**Surface energy and work function for a set of films with (001) faces**

We calculated the surface energy and work function of 12 films with (001) faces with PBEsol, using GPAW 26.7.0. The results are collected in the table.

```
crystal        crystal structure    film  surface energy (J/m²)  work function (eV)
ZrHf2C3(001)                Immm   4.9 Å                    4.0                3.72
Ir(001)                      fcc  15.3 Å                    3.3                5.66
OsSi(001)                  P2_13  11.9 Å                    3.0                4.96
TiNiSi(001)                 Pnma   7.0 Å                    2.9                4.03
CoSi(001)                  P2_13  13.2 Å                    2.2                4.62
CoRuSiGe(001)               P2_1   4.7 Å                    2.1                4.84
VCr2O6(001)             P4_2/mnm   4.3 Å                    2.0                4.60
NiCu6(001)                  C2/m   7.5 Å                    2.0                4.65
Al2CuAu(001)              P2_1/m   6.3 Å                    1.6                4.75
NiSi(001)                  P2_13   4.5 Å                    1.2                4.80
Al2Cu(001)                  P2/m  13.2 Å                    1.1                4.20
YAs(001)               rock salt   5.8 Å                    0.8                3.84
```

Knowing the work function of a crystal in this table tells little about its surface energy. No crystal in the table exceeds the surface energy of ZrHf2C3(001), which is 4.0 J/m², and none falls below that of YAs(001), which is 0.8 J/m².